For 9 crystals that contain indium, the density of states near the Fermi level, density and Fermi velocity were calculated with PBEsol, using the unnamed code, and the results are collected in the following table.

| crystal | structure | DOS within 0.2 eV of the Fermi level (states/eV per atom) | density (g/cm³) | mean Fermi velocity (×10⁵ m/s) |
|---|---|---|---|---|
| ZnIn2 | fluorite | 0.36 | 7.1 | 13.39 |
| InSn | CsCl type | 0.51 | 7.4 | 13.34 |
| LiInSn | half-Heusler | 0.42 | 6.0 | 11.31 |
| In2Ag | CdI2 type | 0.31 | 8.6 | 10.82 |
| In2CuAg | Pmmm | 0.31 | 9.1 | 10.35 |
| GaInTe2 | R-3m | 0.42 | 6.8 | 9.35 |
| InCuAuPd | P3m1 | 0.33 | 10.8 | 8.14 |
| Hf2InC | R3m | 0.25 | 11.7 | 6.19 |
| InRu2W | Heusler | 1.19 | 13.6 | 2.14 |

The highest density in the table is found for InRu2W, at 13.6 g/cm³, and the lowest density for LiInSn, at 6.0 g/cm³. A tendency can be seen in the table: where the Fermi velocity is higher, the density is usually lower. An exception to this is found in ZnIn2 and LiInSn. The Fermi velocity of ZnIn2 is higher (13.39 ×10⁵ m/s against 11.31 ×10⁵ m/s), yet its density is higher, at 7.1 g/cm³ compared with 6.0 g/cm³.